Below are the maximum gap near the Fermi level and maximum shift of a host atom of 8 point defects in crystals that contain potassium, each obtained from an r2SCAN calculation in VASP 6.6.1.

```
crystal   crystal structure                                      defect  max. gap near the Fermi level (eV)  max. shift of a host atom (Å)
K5SnAs3              P2_1/c           Sn interstitial, cell of 37 atoms                                 0.4                           1.77
K2Se3                Cmc2_1           Se interstitial, cell of 31 atoms                                 1.0                           2.32
K4Br2O               I4/mmm            K interstitial, cell of 36 atoms                                 1.3                           0.66
KLaTi2O6             P4/mmm           Li interstitial, cell of 41 atoms                                 2.4                           0.35
KBr               CsCl type            H interstitial, cell of 33 atoms                                 2.5                           0.26
K2MoO4               spinel                 O vacancy, cell of 27 atoms                                 2.8                           0.29
K2BrCl               P4/mmm         Cl-on-Br antisite, cell of 32 atoms                                 5.1                           0.05
K4ICl3                Pm-3m  K vacancy (next to 6 Cl), cell of 31 atoms                                 5.5                           0.20
```

Where the maximum gap near the Fermi level is larger, the maximum shift of a host atom is usually smaller. Compare the Se interstitial in K2Se3 and the Sn interstitial in K5SnAs3: maximum gap near the Fermi level 1.0 eV against 0.4 eV, maximum shift of a host atom 2.32 Å against 1.77 Å. Despite the larger maximum gap near the Fermi level, the Se interstitial in K2Se3 has the larger maximum shift of a host atom. The Sn interstitial in K5SnAs3 sits at the bottom in maximum gap near the Fermi level with 0.4 eV. The K vacancy in K4ICl3 sits at the top with 5.5 eV.